### Table: band gap, mean nearest-neighbour distance and density of states near the Fermi level for films with (100) faces that contain oxygen

Below are 9 films with (100) faces that contain oxygen with their band gap, mean nearest-neighbour distance and density of states near the Fermi level. The values were calculated with LDA, using VASP.

```json
[
  {"crystal": "VO2(100)", "crystal structure": "P4_2/mnm", "film": "6.8 Å", "band gap (eV)": 0.0, "mean nearest-neighbour distance (Å)": 1.800, "DOS within 0.2 eV of the Fermi level (states/eV per atom)": 0.851},
  {"crystal": "VIrO4(100)", "crystal structure": "Cmmm", "film": "9.4 Å", "band gap (eV)": 0.0, "mean nearest-neighbour distance (Å)": 1.877, "DOS within 0.2 eV of the Fermi level (states/eV per atom)": 0.732},
  {"crystal": "V5Se2O8(100)", "crystal structure": "–", "film": "11 Å, Se at the surface", "band gap (eV)": 0.0, "mean nearest-neighbour distance (Å)": 1.902, "DOS within 0.2 eV of the Fermi level (states/eV per atom)": 0.658},
  {"crystal": "MoSnO4(100)", "crystal structure": "Cmmm", "film": "9.9 Å", "band gap (eV)": 0.0, "mean nearest-neighbour distance (Å)": 1.983, "DOS within 0.2 eV of the Fermi level (states/eV per atom)": 0.564},
  {"crystal": "NbWO4(100)", "crystal structure": "Cmmm", "film": "13.9 Å", "band gap (eV)": 0.0, "mean nearest-neighbour distance (Å)": 1.956, "DOS within 0.2 eV of the Fermi level (states/eV per atom)": 0.511},
  {"crystal": "TiWO4(100)", "crystal structure": "I-4m2", "film": "5.8 Å", "band gap (eV)": 0.0, "mean nearest-neighbour distance (Å)": 1.864, "DOS within 0.2 eV of the Fermi level (states/eV per atom)": 0.390},
  {"crystal": "Li3AlMo2O6(100)", "crystal structure": "C2/m", "film": "9.0 Å", "band gap (eV)": 0.0, "mean nearest-neighbour distance (Å)": 1.919, "DOS within 0.2 eV of the Fermi level (states/eV per atom)": 0.340},
  {"crystal": "Ca2CuCl2O2(100)", "crystal structure": "I4/mmm", "film": "7.6 Å", "band gap (eV)": 0.0, "mean nearest-neighbour distance (Å)": 2.236, "DOS within 0.2 eV of the Fermi level (states/eV per atom)": 0.321},
  {"crystal": "Bi2TeO2(100)", "crystal structure": "I4/mmm", "film": "5.9 Å", "band gap (eV)": 0.0, "mean nearest-neighbour distance (Å)": 2.423, "DOS within 0.2 eV of the Fermi level (states/eV per atom)": 0.198}
]
```

Crystals with a higher density of states near the Fermi level mostly have a smaller mean nearest-neighbour distance, though not without exceptions. An exception is V5Se2O8(100): its density of states near the Fermi level is higher than that of TiWO4(100) (0.658 states/eV per atom against 0.390 states/eV per atom), yet its mean nearest-neighbour distance is larger (1.902 Å against 1.864 Å). A further exception is MoSnO4(100) compared with Li3AlMo2O6(100). MoSnO4(100) has the higher density of states near the Fermi level (0.564 states/eV per atom versus 0.340 states/eV per atom), while its mean nearest-neighbour distance of 1.983 Å is larger than that of Li3AlMo2O6(100), which is 1.919 Å. The mean nearest-neighbour distance ranges from 1.800 Å for VO2(100) to 2.423 Å for Bi2TeO2(100).